# Results for crystals that contain hydrogen: density and volume per atom

For this sheet I ran PBEsol calculations in VASP on 13 crystals that contain hydrogen. The table gives the resulting density and volume per atom. Unlike the other columns, the mean atomic mass comes from the formula and not from any calculation.

| crystal | structure | density (g/cm³) | mean atomic mass (u) | volume per atom (Å³) |
|---|---|---|---|---|
| BH12C3N | R3m | 0.9 | 4 | 7.9 |
| NaH12ClO6 | P1 | 0.9 | 8 | 14.6 |
| BeH2 | P-1 | 1.0 | 4 | 5.8 |
| MgBH5 | P4/mmm | 1.6 | 6 | 5.8 |
| HCl | rock salt | 2.7 | 18 | 11.1 |
| Mg2H2O3 | P-3m1 | 2.8 | 14 | 8.4 |
| HF | CsCl type | 2.8 | 10 | 5.9 |
| CsH | NiAs type | 3.6 | 67 | 30.8 |
| BaTeH6 | R-3 | 4.3 | 34 | 13.2 |
| SnH2 | rutile | 5.1 | 40 | 13.2 |
| ZrH2 | fluorite | 5.7 | 31 | 9.0 |
| PbH2 | rutile | 7.6 | 70 | 15.3 |
| YbH3 | Fm-3m | 9.3 | 44 | 7.8 |

Crystals with a larger volume per atom mostly have a higher mean atomic mass as well. One counterexample is NaH12ClO6 compared with YbH3. Its volume per atom is larger (14.6 Å³ versus 7.8 Å³), while its mean atomic mass is lower (8 u versus 44 u).